For 9 crystals with the zinc-blende structure, the band gap and volume per atom were calculated with rVV10, using Quantum ESPRESSO 7.5, and the results are collected in the table. The mean atomic mass is given for reference and is obtained from the formula alone.

| crystal | band gap (eV) | volume per atom (Å³) | mean atomic mass (u) |
|---|---|---|---|
| PbSe | 0.4 | 40.8 | 143 |
| CdSe | 0.2 | 30.0 | 96 |
| InAs | 0.0 | 29.6 | 95 |
| InP | 0.3 | 26.5 | 73 |
| CdS | 0.8 | 26.0 | 72 |
| TaGe | 0.0 | 25.4 | 127 |
| AlAs | 1.5 | 23.9 | 51 |
| BeSe | 2.7 | 17.6 | 44 |
| BP | 1.4 | 12.0 | 21 |

The mean atomic mass and the band gap move mostly in opposite directions: a higher mean atomic mass usually goes with a smaller band gap. The mean atomic mass of PbSe is higher than that of InAs, 143 u compared with 95 u, and still its band gap is larger: 0.4 eV for PbSe, 0.0 eV for InAs.